Volume per atom and density of states near the Fermi level computed for a set of crystals that contain silver

We ran PW91 calculations in SIESTA 5.4.2 on 8 crystals that contain silver and collected their volume per atom and density of states near the Fermi level in the table below.

| crystal | structure | volume per atom (Å³) | DOS within 0.2 eV of the Fermi level (states/eV per atom) |
|---|---|---|---|
| AlNiCuAg | F-43m | 13.77 | 0.44 |
| InAg | P4/mmm | 21.40 | 0.35 |
| CdCuAg | Imma | 17.21 | 0.34 |
| Ag4Bi | Ccce | 22.14 | 0.32 |
| La2GaAgAu4 | R-3m | 22.17 | 0.52 |
| AgPt3 | Cu3Au type | 16.04 | 0.96 |
| TiAg | P4/nmm | 17.37 | 0.47 |
| Ag2AuSn | Pmm2 | 19.63 | 0.27 |

The largest volume per atom belongs to La2GaAgAu4, with 22.17 Å³, and the smallest volume per atom to AlNiCuAg, with 13.77 Å³. In this table, the volume per atom and the density of states near the Fermi level show no clear relation to each other.